Table of crystals of space group Cm with their mean nearest-neighbour distances

Calculations with PET-OMAD-S, run in UPET, provide the mean nearest-neighbour distances of the 19 crystals of space group Cm in the table below. We take the mean atomic mass from the chemical formula. No calculation is needed for it.

| crystal | mean nearest-neighbour distance (Å) | mean atomic mass (u) |
|---|---|---|
| SnPb4Te2Se3 | 3.0757 | 143.96 |
| Hf5Nb | 3.0333 | 164.23 |
| Ca2MgCd3Sb4 | 2.9173 | 92.87 |
| Zn3CdHg4Te8 | 2.7248 | 133.23 |
| Al2InSb3 | 2.6856 | 89.01 |
| ZrCu | 2.6081 | 77.39 |
| AlGa2In3As6 | 2.5012 | 80.03 |
| GaInAs2 | 2.4992 | 83.60 |
| Al5Cu3Ag2 | 2.4932 | 54.13 |
| GaIn2P3 | 2.4324 | 65.38 |
| Al3Ga2SbAs2P2 | 2.4154 | 55.39 |
| GeSnPb5C5 | 2.2805 | 107.28 |
| Al2Ga3BP6 | 2.1902 | 38.32 |
| GaBAs2 | 2.1854 | 57.59 |
| YSc3GaN5 | 2.1821 | 36.35 |
| AlB4SbAs4 | 2.1239 | 49.17 |
| Al2In2AsN3 | 2.0292 | 50.07 |
| B4AsP3 | 1.9657 | 26.39 |
| MgSiGeSnN4 | 1.8505 | 37.47 |

The mean atomic mass and the mean nearest-neighbour distance tend to rise together: a higher mean atomic mass usually comes with a larger mean nearest-neighbour distance. The tendency does not hold for GeSnPb5C5 and ZrCu. Although GeSnPb5C5 has a higher mean atomic mass (107.28 u against 77.39 u), its mean nearest-neighbour distance is smaller than that of ZrCu (2.2805 Å against 2.6081 Å). Of all entries, SnPb4Te2Se3 has the largest mean nearest-neighbour distance, at 3.0757 Å, and MgSiGeSnN4 the smallest mean nearest-neighbour distance, at 1.8505 Å.

The results do not tell us whether each of these crystals can be made. Some are known only on paper.